Summary of density, minimum optical phonon frequency, volume per atom and maximum zone-centre phonon frequency without LO shift for crystals that contain aluminium

The table below lists the density, minimum optical phonon frequency, volume per atom and maximum zone-centre phonon frequency without LO shift of 13 crystals that contain aluminium, as calculated with SevenNet-l3i5 in SevenNet.

```
crystal       structure  density (g/cm³)  min. optical phonon at Γ (cm⁻¹)  volume per atom (Å³)  max. phonon at Γ, no LO shift (cm⁻¹)
LaAl2FeO6        P4/mmm             5.53                             -360                10.343                                919.06
Ba3NbAlO7          I4mm             5.82                              -33                15.307                                698.22
TiAl5CoW         P4/mmm             6.03                               23                14.638                                383.36
AlCdSbSe            R3m             4.70                               40                30.049                                316.91
Ti2Al3             R-3m             3.48                               50                16.861                                345.50
AlIn3O6              Pm             6.08                               56                12.763                                707.02
Al2CuAuO4         P-6m2             7.22                               68                10.880                                706.04
AlW6Si             Pm-3            15.32                               90                15.693                                350.13
AlGaFePd           P4mm             8.15                              104                13.192                                342.70
Na2AlIn           F-43m             3.31                              119                23.556                                199.22
AlGaCu     half-Heusler             5.46                              161                16.254                                231.57
NbAl2            P6/mmm             4.98                              164                16.330                                380.39
ScAl3        Cu3Au type             3.00                              185                17.443                                268.53
```

The highest density in the table belongs to AlW6Si (15.32 g/cm³). The lowest belongs to ScAl3 (3.00 g/cm³). In general, crystals with a larger volume per atom have a lower density, although the relation is not strict. One exception is AlW6Si, compared with LaAl2FeO6. Although the volume per atom of AlW6Si is larger (15.693 Å³ against 10.343 Å³), its density (15.32 g/cm³) is higher than that of LaAl2FeO6 (5.53 g/cm³). Density is mean atomic mass over volume per atom, so AlW6Si can be denser than LaAl2FeO6 while occupying more volume per atom. Its mean atomic mass of 145 u, against 34 u for LaAl2FeO6, explains the difference. The phonon frequencies below follow the usual convention, in which an imaginary frequency is reported as a negative value. Where one appears, the structure is not stable in the form considered.